### Point defects in crystals that contain phosphorus and their calculated maximum gap near the Fermi level and distance to the site's neighbours

The table below lists the maximum gap near the Fermi level and distance to the site's neighbours of 9 point defects in crystals that contain phosphorus, all of which were calculated with PBE in GPAW.

| crystal | crystal structure | defect | max. gap near the Fermi level (eV) | mean distance to neighbours (Å) |
|---|---|---|---|---|
| BP | Imm2 | Sn-doped, −1.2% biaxial strain in the (110) plane, cell of 32 atoms | 0.471 | 2.17 |
| Al3Ga3As4P2 | P3m1 | 11.1% Si | 0.631 | 2.37 |
| AlP | zinc blende | Ga-doped, cell of 32 atoms | 1.642 | 2.40 |
| SiGeP2 | – | 16.7% Se, sheet | 1.083 | 2.54 |
| Al2In2SbAs2P | Pm | 12.5% Si | 0.293 | 2.55 |
| Al7As6P | Imm2 | Cd-doped, cell of 28 atoms | 1.384 | 2.59 |
| InP | zinc blende | As-doped, cell of 32 atoms | 0.408 | 2.64 |
| Ge2PBr | – | I-doped, sheet, cell of 32 atoms | 1.140 | 2.88 |
| KZnP | P6_3/mmc | Ca-doped, −1% biaxial strain in the (0001) plane, cell of 24 atoms | 0.643 | 3.34 |

No evident connection between the maximum gap near the Fermi level and the distance to the site's neighbours can be read from the table. For Al3Ga3As4P2 with 11.1% Si the maximum gap near the Fermi level is 0.631 eV and for Ca-doped KZnP it is 0.643 eV, so the two hardly differ, yet the distance to the site's neighbours amounts to 2.37 Å in the first case and 3.34 Å in the second.